**The outward shift of the neighbours and maximum shift of a host atom of point defects in crystals that contain tin**

In this section we look at 9 point defects in crystals that contain tin, whose outward shift of the neighbours and maximum shift of a host atom were calculated with rev-vdW-DF2 in VASP 6.6.1 and are given in the table below.

| crystal | crystal structure | defect | mean outward shift of neighbours (Å) | max. shift of a host atom (Å) |
|---|---|---|---|---|
| TiSn2Se2S4 | P3m1 | Se vacancy (next to 3 Ti), cell of 35 atoms | 0.25 | 0.27 |
| GeSn2Se6 | P-31m | Se vacancy, cell of 26 atoms | 0.24 | 0.26 |
| SnICl | Pnma | Sn-on-Cl antisite, cell of 24 atoms | 0.12 | 0.40 |
| BaSnF4 | P4/nmm | F vacancy (next to 4 Ba), cell of 23 atoms | 0.08 | 1.25 |
| CdSn5O6 | P4mm | Sn vacancy (site 1 of 5), cell of 23 atoms | 0.02 | 1.82 |
| MgSn3O4 | I4mm | Sn-on-Mg antisite, cell of 32 atoms | -0.02 | 0.06 |
| Ge3SnS4 | Pm | Ge-on-Sn antisite, cell of 32 atoms | -0.09 | 0.11 |
| SnS2 | CdI2 type | S-on-Sn antisite, cell of 27 atoms | -0.10 | 0.10 |
| TiSnSeS3 | P3m1 | Ti vacancy (next to 3 S and 3 Se), cell of 35 atoms | -0.17 | 1.02 |

The maximum shift of a host atom does not appear to follow the outward shift of the neighbours in any clear way across this table. The outward shift of the neighbours ranges from -0.17 Å for the Ti vacancy in TiSnSeS3 up to 0.25 Å for the Se vacancy in TiSn2Se2S4.